Below are the density and lattice parameter a of 6 crystals of space group I-43m. The values come from HSE06 calculations done in VASP 6.6.1, not from measurement.

```
crystal   density (g/cm³)  a (Å)
Li3BiO4             5.994  8.668
Li3TaO4             5.937  8.409
Li3NbO4             4.005  8.385
Na3SbSe4            3.979  7.506
Na3AsSe4            3.787  7.388
Na3PSe4             3.513  7.325
```

Of all entries, Li3BiO4 has the highest density (5.994 g/cm³), while Na3PSe4 has the lowest (3.513 g/cm³). Every crystal holds the same rank in the lattice parameter a as in the density. Li3TaO4 and Li3NbO4 have nearly the same lattice parameter a (8.409 Å and 8.385 Å), but clearly different density: 5.937 g/cm³ against 4.005 g/cm³.